Data set: crystals of space group P-31m and their density of states near the Fermi level, band gap, mean nearest-neighbour distance and lattice parameter c

We consider 7 crystals of space group P-31m. For each of them, density of states near the Fermi level, band gap, mean nearest-neighbour distance and lattice parameter c were calculated with LDA, using SIESTA 5.4.2.

\begin{tabular}{lrrrr}
\hline
crystal & DOS within 0.2 eV of the Fermi level (states/eV per atom) & band gap (eV) & mean nearest-neighbour distance (Å) & c (Å) \\
\hline
W2Ge & 0.50 & 0.0 & 2.4537 & 6.1183 \\
W2Si & 0.40 & 0.0 & 2.4205 & 5.4039 \\
Nb2N & 0.38 & 0.0 & 2.1380 & 4.9322 \\
Ta2N & 0.34 & 0.0 & 2.1231 & 4.8860 \\
W2C & 0.54 & 0.0 & 2.0842 & 4.7120 \\
V2N & 0.53 & 0.0 & 1.9618 & 4.4677 \\
Cr2N & 0.98 & 0.0 & 1.8899 & 4.3366 \\
\hline
\end{tabular}

- Look at the column for the lattice parameter c. Its largest entry, 6.1183 Å, is that of W2Ge. Its smallest entry, 4.3366 Å, is that of Cr2N.
- The order by the lattice parameter c and the order by the mean nearest-neighbour distance are identical. There is no exception in this table.
- Take V2N 4.4677 Å, Nb2N 4.9322 Å, Ta2N 4.8860 Å. From one member to the next, a single element is replaced by the one below it in its group. The lattice parameter c rises at some steps and falls at others.
- We now average the lattice parameter c over two groups. For the 3 crystals that contain tungsten, the mean is 5.4114 Å. For all others it is 4.6556 Å.